Fermi velocity and lattice parameter a of crystals of space group F-43m

The table below lists the Fermi velocity and lattice parameter a of 10 crystals of space group F-43m. All values were calculated with PBEsol in VASP.

| crystal | mean Fermi velocity (×10⁵ m/s) | a (Å) |
|---|---|---|
| NaPtRhBi | 2.67 | 6.56 |
| InCd2Pd | 11.98 | 6.69 |
| AlNiRu2 | 1.62 | 5.90 |
| Ag2HgBi | 7.71 | 7.01 |
| Mg2AlPd | 10.38 | 6.40 |
| MgZnAgPb | 10.57 | 6.90 |
| CrCoRuSi | 1.97 | 5.73 |
| Li2AlRu | 5.77 | 5.93 |
| NiCuAuSn | 7.11 | 6.23 |
| TiCu2Ag | 3.17 | 6.06 |

Among these crystals, AlNiRu2 had the lowest Fermi velocity (1.62 ×10⁵ m/s) and InCd2Pd the highest (11.98 ×10⁵ m/s). Crystals with a larger lattice parameter a generally also had a higher Fermi velocity. A comparison of NaPtRhBi and Li2AlRu gave a contrary result: NaPtRhBi had a larger lattice parameter a (6.56 Å, against 5.93 Å for Li2AlRu), but its Fermi velocity was lower (2.67 ×10⁵ m/s, against 5.77 ×10⁵ m/s). Ag2HgBi and InCd2Pd also departed from the tendency: the lattice parameter a of Ag2HgBi was larger (7.01 Å compared with 6.69 Å), but its Fermi velocity (7.71 ×10⁵ m/s) was lower than the Fermi velocity of InCd2Pd (11.98 ×10⁵ m/s). Separating the 3 crystals that contain ruthenium from the others gave a mean Fermi velocity of 3.12 ×10⁵ m/s for the former and 7.66 ×10⁵ m/s for the latter. The lattice parameter a was almost equal for AlNiRu2 (5.90 Å) and Li2AlRu (5.93 Å), whereas the Fermi velocity was 1.62 ×10⁵ m/s for the former and 5.77 ×10⁵ m/s for the latter.